Here we look at 8 point defects in crystals that contain oxygen. The table shows their gap between filled and empty levels, change in volume per atom and distance to the site's neighbours. We calculated these values with HISS+SOC, using the unnamed plane-wave code.

```
crystal,crystal structure,defect,gap between filled and empty levels (eV),change in volume (%),mean distance to neighbours (Å)
MgBi2O6,P4_2/mnm,12.5% As,2.359,-3.251,1.8574
ZnAl2O4,spinel,25% Se,4.133,3.750,2.1332
BaMg2P2O8,R-3,12.5% As,8.226,0.992,1.6702
Bi2TeO2,I4/mmm,25% Sb,0.428,1.633,2.0957
Bi2SeO2,I4/mmm,12.5% Te,0.800,1.273,3.5593
LaAsO4,I4_1/a,"P-doped, cell of 60 atoms",7.457,-0.662,1.5410
La2Zn2SbAsO2,P4mm,"Cd-doped, cell of 32 atoms",0.997,1.080,2.8553
Ta2O5,Pmmn,25% V,3.833,-3.304,1.9178
```

The gap between filled and empty levels and the distance to the site's neighbours tend to move in opposite directions. Where the gap between filled and empty levels is larger, the distance to the site's neighbours is usually smaller. A few crystals may not follow this. The trend has exceptions, and ZnAl2O4 with 25% Se and MgBi2O6 with 12.5% As are one example. ZnAl2O4 with 25% Se has a larger gap between filled and empty levels than MgBi2O6 with 12.5% As (4.133 eV versus 2.359 eV). Still, the distance to the site's neighbours of ZnAl2O4 with 25% Se is larger (2.1332 Å versus 1.8574 Å). Cd-doped La2Zn2SbAsO2 and Bi2TeO2 with 25% Sb give a further exception. Look first at the gap between filled and empty levels. Cd-doped La2Zn2SbAsO2 has 0.997 eV, and Bi2TeO2 with 25% Sb has 0.428 eV. Now look at the distance to the site's neighbours. Cd-doped La2Zn2SbAsO2 has 2.8553 Å, and Bi2TeO2 with 25% Sb has 2.0957 Å. So the distance to the site's neighbours of Cd-doped La2Zn2SbAsO2 is larger, even though its gap between filled and empty levels is larger.